# Computed maximum atomic spin moments of crystals that contain titanium

Below are maximum atomic spin moments of 8 crystals that contain titanium. They come from PBEsol calculations run in VASP. The crystal structures were relaxed beforehand with PBE. No calculation was needed for the mean atomic mass. The formula gives it.

| crystal | structure | max. spin moment of an atom (μB) | mean atomic mass (u) |
|---|---|---|---|
| YTiAl2O6 | P4/mmm | 1.0 | 29 |
| TiCoO3 | R-3 | 2.5 | 31 |
| ZrTi2NbO8 | Imm2 | 0.3 | 34 |
| TiRuO4 | P2_1/c | 0.4 | 35 |
| TiNbVN3 | Imm2 | 0.3 | 39 |
| TiMn2 | P6_3/mmc | 0.1 | 53 |
| TiNbAl2Co4 | R-3m | 0.9 | 54 |
| TiCo6Ge6 | P6/mmm | 0.0 | 64 |

- TiCoO3 has the largest maximum atomic spin moment in the table, at 2.5 μB. TiCo6Ge6 has the smallest, at 0.0 μB.
- As a tendency, a larger maximum atomic spin moment goes with a lower mean atomic mass.
- One exception involves TiNbAl2Co4 and ZrTi2NbO8. Of the two, TiNbAl2Co4 has the larger maximum atomic spin moment, 0.9 μB to 0.3 μB. Its mean atomic mass, at 54 u, is higher than the 34 u of ZrTi2NbO8.